The table lists the minimum optical phonon frequency, formation energy and maximum zone-centre phonon frequency without LO shift of 10 crystals of space group P3m1, calculated with MACE-MPA-0 in MACE.

| crystal | min. optical phonon at Γ (cm⁻¹) | formation energy (eV/atom) | max. phonon at Γ, no LO shift (cm⁻¹) |
|---|---|---|---|
| V4GeSnC4 | 52 | 0.142 | 588 |
| Si5GeC4 | 50 | -0.050 | 834 |
| AlIn2As2N | 50 | -0.085 | 494 |
| Si3Ge2Sn | 61 | 0.070 | 371 |
| Sn3CO8 | -185 | -1.123 | 1129 |
| TaWMoC3 | -57 | -0.109 | 577 |
| YGa4BN6 | -82 | -0.473 | 998 |
| TiAlNi | 82 | -0.237 | 293 |
| GaInBN3 | 60 | -0.044 | 1035 |
| BaInAuAs2 | 45 | -0.585 | 159 |

The highest formation energy belongs to V4GeSnC4 and the lowest formation energy to Sn3CO8. The formation energy and the minimum optical phonon frequency broadly move together: crystals with a higher formation energy generally have a higher minimum optical phonon frequency. For V4GeSnC4 and TiAlNi the order is different: V4GeSnC4 has the higher formation energy (0.142 eV/atom versus -0.237 eV/atom), while its minimum optical phonon frequency (52 cm⁻¹) is lower than that of TiAlNi (82 cm⁻¹). Averaged over the 3 crystals that contain germanium, the formation energy is 0.054 eV/atom. The remaining crystals average -0.379 eV/atom.

Any negative phonon frequency below represents an imaginary mode. A structure with such a mode is not stable in its present form. Not all of these crystals need be makeable, as calculations of this kind do not show that, and some exist only on paper.